Results for crystals that contain oxygen: effective electron mass and band gap

Here we collect 14 crystals that contain oxygen and their effective electron mass and band gap. Every value was calculated with PBEsol, using VASP.

| crystal | structure | electron mass (mₑ) | band gap (eV) |
|---|---|---|---|
| GaInCu2O4 | C2/m | 0.456 | 0.478 |
| TiFe2PbO6 | R3 | 5.115 | 0.693 |
| Zn2Ga2O5 | P6_3/mmc | 0.190 | 1.107 |
| MnAsPO6 | P312 | 0.404 | 1.172 |
| Mg2Zn3O5 | I-4m2 | 0.235 | 1.334 |
| NaLi3PbO4 | P-1 | 0.358 | 1.472 |
| HfZn2PbO6 | R3 | 0.275 | 1.495 |
| BaSr3Zr2Sn2O12 | I4mm | 0.320 | 2.609 |
| SnSiO4 | P4_122 | 0.549 | 2.626 |
| CsRbSn2Pb2O7 | P3 | 0.922 | 2.780 |
| GdScO3 | Pnma | 3.456 | 3.282 |
| ScGa3O6 | R32 | 0.310 | 3.358 |
| Mg4ZnO5 | R-3m | 0.360 | 3.372 |
| BaSc2Si2O8 | P-3 | 0.539 | 4.541 |

We see no clear connection between the band gap and the effective electron mass here. The largest effective electron mass in the table belongs to TiFe2PbO6 (5.115 mₑ), the smallest effective electron mass to Zn2Ga2O5 (0.190 mₑ).

Measured band gaps are usually larger than those from PBEsol.